**Density, formation energy, Debye temperature and mean nearest-neighbour distance in crystals of two elements, calculated values**

For 9 crystals of two elements, the table gives the density, formation energy, Debye temperature and mean nearest-neighbour distance as calculated with PBEsol using GPAW.

```
crystal    structure  density (g/cm³)  formation energy (eV/atom)  elastic Debye temperature (K)  mean nearest-neighbour distance (Å)
MoN          WC type              9.2                      -0.520                            699                                2.165
YBi        rock salt              8.2                      -0.978                            217                                3.118
LaAg       CsCl type              7.7                      -0.225                            153                                3.252
SrTl       CsCl type              7.5                      -0.476                            160                                3.480
CdTe       rock salt              7.4                      -0.257                            195                                2.993
AlNi       CsCl type              6.0                      -0.673                            525                                2.483
ZnO         P4_2/mnm              5.5                      -1.431                            358                                1.939
SiGe       NiAs type              4.7                       0.274                            316                                2.610
YSe      zinc blende              4.4                      -1.367                            131                                2.730
```

MoN has the highest Debye temperature in the table (699 K). The lowest belongs to YSe (131 K). In most cases, a crystal with a higher Debye temperature has a smaller mean nearest-neighbour distance. Compared with YSe, YBi has the higher Debye temperature (217 K against 131 K) and still the larger mean nearest-neighbour distance (3.118 Å against 2.730 Å).